Maximum gap near the Fermi level and maximum atomic spin moment: calculated values for point defects in crystals that contain sulfur

This table gives calculated values of the maximum gap near the Fermi level and maximum atomic spin moment for 8 point defects in crystals that contain sulfur, obtained with HSE06 in VASP 6.6.1. All calculations used structures previously relaxed with PBEsol.

```
crystal   crystal structure                                              defect  max. gap near the Fermi level (eV)  max. spin moment of an atom (μB)
MnS                    R-3m                         S vacancy, cell of 27 atoms                                 2.1                               4.4
Cd2SeS                 P3m1                          As-doped, cell of 36 atoms                                 0.9                               0.2
Bi2S3                     –                                      4.76% P, sheet                                 1.2                               0.1
Mo4Se7S                   –  Mo vacancy (next to 6 Se), sheet, cell of 35 atoms                                 0.8                               0.3
ZnS                  P6_3mc                    H interstitial, cell of 33 atoms                                 1.8                               0.2
KCrAs2S7                 C2                          Br-doped, cell of 33 atoms                                 0.8                               2.9
SnS2               I4_1/amd                          Rh-doped, cell of 24 atoms                                 1.4                               0.1
MgCd2S3                P3m1                           P-doped, cell of 24 atoms                                 2.0                               0.3
```

Knowing the maximum gap near the Fermi level of a crystal in this table does not allow a useful estimate of its maximum atomic spin moment.